# Point defects in crystals that contain nitrogen: maximum atomic spin moment and gap between filled and empty levels

We calculated maximum atomic spin moment and gap between filled and empty levels for 10 point defects in crystals that contain nitrogen. The runs used r2SCAN in VASP. Results are in the table.

| crystal | crystal structure | defect | max. spin moment of an atom (μB) | gap between filled and empty levels (eV) |
|---|---|---|---|---|
| Si3N4 | P31c | S-doped, cell of 28 atoms | 0.08 | 0.000 |
| ScAlN2 | R-3m | Hg-doped, cell of 32 atoms | 0.14 | 0.000 |
| AlGa2N3 | Imm2 | Hg-doped, cell of 30 atoms | 0.18 | 0.000 |
| Mg3BN3 | P6_3/mmc | 16.7% Ge | 0.23 | 0.641 |
| NaNO3 | R-3c | 25% Ge | 0.30 | 0.000 |
| Al5GaN6 | R3 | 16.7% C | 0.33 | 0.000 |
| AlN | wurtzite | 12.5% C | 0.34 | 0.070 |
| Li2PNO2 | Cmc2_1 | 12.5% C | 0.39 | 1.869 |
| Si2GeN4 | Pm | 6.25% C | 0.40 | 1.298 |
| ScInN2 | Pmn2_1 | Sc vacancy, cell of 31 atoms | 0.59 | 0.449 |

Sorting by maximum atomic spin moment roughly sorts by gap between filled and empty levels too. A larger maximum atomic spin moment mostly means a larger gap between filled and empty levels. Al5GaN6 with 16.7% C and Mg3BN3 with 16.7% Ge do not fit. With 0.33 μB against 0.23 μB, Al5GaN6 with 16.7% C has the larger maximum atomic spin moment. Its gap between filled and empty levels, 0.000 eV, is nonetheless smaller than that of Mg3BN3 with 16.7% Ge, 0.641 eV.